This memo covers 8 films with (0001) faces. For each one the table gives surface energy and mean nearest-neighbour distance, as calculated with PET-OMAD-S in UPET 0.3.1.

| crystal | crystal structure | film | surface energy (J/m²) | mean nearest-neighbour distance (Å) |
|---|---|---|---|---|
| GeO2(0001) | P3_121 | 5.7 Å | 1.71 | 1.70 |
| MgTiO3(0001) | R-3 | 18.5 Å | 1.11 | 1.89 |
| Cu(0001) | hcp | 16.6 Å | 1.63 | 2.52 |
| NbSi2(0001) | P6_422 | 6.6 Å | 2.13 | 2.55 |
| Li5Sn2(0001) | R-3m | 13.2 Å | 0.78 | 2.77 |
| RbMo3Te3(0001) | P6_3/m | 6.9 Å | 0.79 | 2.80 |
| Ge(0001) | P6_3/mmc | 7.4 Å | 0.43 | 2.87 |
| Tl3Pb(0001) | P6_3/mmc | 11.2 Å | 0.33 | 3.38 |

Sorting by surface energy mostly sorts by mean nearest-neighbour distance in reverse: crystals with a higher surface energy generally show a smaller mean nearest-neighbour distance. The trend breaks for NbSi2(0001) and MgTiO3(0001). With 2.13 J/m² against 1.11 J/m², the surface energy of NbSi2(0001) is higher, while its mean nearest-neighbour distance of 2.55 Å is larger than the 1.89 Å of MgTiO3(0001). For surface energy, the range runs from 0.33 J/m² for Tl3Pb(0001) up to 2.13 J/m² for NbSi2(0001).